# Computed density and band gap in crystals that contain selenium

For 14 crystals that contain selenium, the density and band gap were calculated with LDA, using GPAW. The values are collected below.

```
crystal        structure  density (g/cm³)  band gap (eV)
CaMgSe2           P4/mmm              4.1           1.23
HgSe           rock salt             10.5           0.00
ZnSe            wurtzite              5.6           1.33
MgCd2Se3            P3m1              5.1           0.90
Ag2Se               Cmcm              7.9           0.18
Hg4Se3S               Cm              8.2           0.00
Cd2HgSeS2           P3m1              6.3           0.00
ReMoSe4            P-6m2              8.7           0.00
CdHg3Pb2Se3S3       P31m              7.0           0.00
Hf2TeSeS2           P3m1              7.6           0.00
GaSe                R-3m              5.2           0.63
MgPbTeSe            P3m1              5.5           0.79
WMoTe2Se2           P3m1              8.9           0.62
MgHgTeSe            Pmm2              6.1           0.47
```

GaSe and WMoTe2Se2 have nearly the same band gap, 0.63 eV and 0.62 eV, yet their densities clearly differ: 5.2 g/cm³ and 8.9 g/cm³. On the whole, the density falls as the band gap rises: where the band gap is larger, the density tends to be lower. This does not hold for WMoTe2Se2 against Cd2HgSeS2. With 0.62 eV its band gap is larger than the 0.00 eV of Cd2HgSeS2, but its density is higher: 8.9 g/cm³ compared with 6.3 g/cm³. The 4 crystals that contain sulfur have a mean band gap of 0.00 eV, the others one of 0.61 eV.